## Volume per atom, density, formation energy and band gap in crystals that contain sulfur

The table below lists the volume per atom, density, formation energy and band gap of 9 crystals that contain sulfur, all calculated with r2SCAN+D3(BJ)-ATM in the unnamed code.

```
crystal	structure	volume per atom (Å³)	density (g/cm³)	formation energy (eV/atom)	band gap (eV)
H6C8S	P2_1	10.41	1.427	-0.0620	2.880
H16C11S2	P-1	8.91	1.364	-0.1199	1.845
GaInS2	P-6m2	24.10	4.284	-0.7665	1.565
Bi4S3O3	C2	21.69	7.505	-0.7959	1.250
P4S3O3	C2	18.79	2.368	-0.8256	2.307
TiSnSe2S2	Pm	23.22	4.631	-0.9080	0.000
Nb3SnS8	Imm2	20.67	4.379	-0.9591	0.000
SrCu2S2	I4/mmm	17.52	5.286	-1.1304	1.332
ZrS2	Pnma	17.93	4.795	-1.7672	0.654
```

No crystal here exceeds Bi4S3O3 in density, which reaches 7.505 g/cm³, and none falls below H16C11S2, at 1.364 g/cm³. As a rule of thumb, the density runs against the formation energy here. A crystal whose formation energy is higher mostly has a density that is lower. The tendency does not hold everywhere. Compared with Nb3SnS8, Bi4S3O3 has a higher formation energy (-0.7959 eV/atom against -0.9591 eV/atom) but a higher density (7.505 g/cm³ against 4.379 g/cm³).